The table lists the surface energy, minimum direct gap and electron affinity of 16 films with (0001) faces, calculated with PBEsol in VASP 6.6.1.

| crystal | crystal structure | film | surface energy (J/m²) | minimum direct gap (eV) | electron affinity (eV) |
|---|---|---|---|---|---|
| La2O3(0001) | P-3m1 | 18.1 Å | 0.768 | 3.955 | 1.61 |
| Al2O3(0001) | R-3c | 10.8 Å | 1.813 | 4.848 | 1.72 |
| Rb3Sb(0001) | P6_3/mmc | 11.1 Å | 0.174 | 0.479 | 1.83 |
| Na3P(0001) | P6_3/mmc | 17.5 Å | 0.351 | 0.477 | 2.19 |
| Ba3GaN3(0001) | P6_3/m | 11.4 Å | 0.406 | 0.733 | 2.26 |
| Y2O3(0001) | P-3m1 | 5.9 Å | 0.866 | 4.130 | 2.51 |
| LuF3(0001) | P-3c1 | 3.4 Å | 0.529 | 6.185 | 2.53 |
| CaMg2Sb2(0001) | P-3m1 | 7.5 Å | 0.590 | 1.626 | 2.59 |
| LiNbO3(0001) | R-3 | 9.4 Å | 0.282 | 4.030 | 2.75 |
| Sr3AlN3(0001) | P6_3/m | 8.0 Å | 0.579 | 0.627 | 2.81 |
| CO2(0001) | P3_121 | 6.1 Å | -0.716 | 5.237 | 4.20 |
| In2O3(0001) | R-3c | 4.9 Å | 1.251 | 1.209 | 4.44 |
| Ga3NO3(0001) | P6_3/m | 4.7 Å | 1.241 | 0.785 | 4.68 |
| Sn3N4(0001) | P6_3/m | 6.9 Å | 1.381 | 0.224 | 5.07 |
| Mg2Pt3O8(0001) | R-3m | 9.7 Å | 0.670 | 1.710 | 5.35 |
| GeO2(0001) | P3_121 | 7.6 Å | 0.863 | 2.829 | 5.46 |

Of all entries, Al2O3(0001) reaches the highest surface energy (1.813 J/m²), while CO2(0001) shows the lowest (-0.716 J/m²). Sorting by surface energy leaves the electron affinity without a recognizable pattern. The surface energy hardly separates Y2O3(0001) (0.866 J/m²) from GeO2(0001) (0.863 J/m²), while the electron affinity does: 2.51 eV against 5.46 eV.